This table gathers calculated values of the longitudinal speed of sound, Young's modulus and volume per atom for 18 crystals that contain vanadium. All of them come from PET-OMat-S calculations run in UPET.

| crystal | structure | longitudinal speed of sound (km/s) | Young's modulus (GPa) | volume per atom (Å³) |
|---|---|---|---|---|
| VCu3SeS3 | R3m | 4.210 | 62 | 20.4 |
| NbVAs4 | Cm | 5.554 | 194 | 17.4 |
| V2GeSn | Pmmm | 5.055 | 133 | 16.4 |
| Ta6V7 | R-3m | 4.647 | 144 | 15.8 |
| TiVGe2 | Immm | 5.255 | 109 | 15.4 |
| ZrV2MoSi4 | Pmm2 | 6.254 | 137 | 15.0 |
| TaVRh2 | P4/mmm | 5.263 | 235 | 14.8 |
| Ti2TaVSi4 | Pmm2 | 5.439 | 109 | 14.8 |
| TaVMoO8 | P1 | 5.834 | 136 | 13.8 |
| TaVN | P3m1 | 5.691 | 251 | 12.2 |
| V2GaC | R3m | 7.096 | 285 | 12.0 |
| TiVW2N2 | C222 | 5.374 | 220 | 11.9 |
| BiVO4 | P-4m2 | 6.229 | 215 | 11.4 |
| Ti2VWO8 | C2/m | 7.550 | 234 | 11.1 |
| Nb4VC2N3 | Cm | 7.683 | 340 | 10.8 |
| TaV4CrO12 | Cmmm | 8.068 | 267 | 10.7 |
| Hf2TiVN4 | Cmmm | 6.514 | 338 | 10.7 |
| NbVC2 | Fd-3m | 8.634 | 427 | 10.2 |

In general, a higher longitudinal speed of sound goes along with a smaller volume per atom in these crystals, with some exceptions. The tendency does not hold for ZrV2MoSi4 and TiVW2N2. Here the crystal with the higher longitudinal speed of sound is ZrV2MoSi4 (6.254 km/s against 5.374 km/s), but the volume per atom of ZrV2MoSi4 (15.0 Å³) is larger than that of TiVW2N2 (11.9 Å³). Among all entries, VCu3SeS3 shows the largest volume per atom and NbVC2 the smallest volume per atom, with values of 20.4 Å³ and 10.2 Å³ respectively.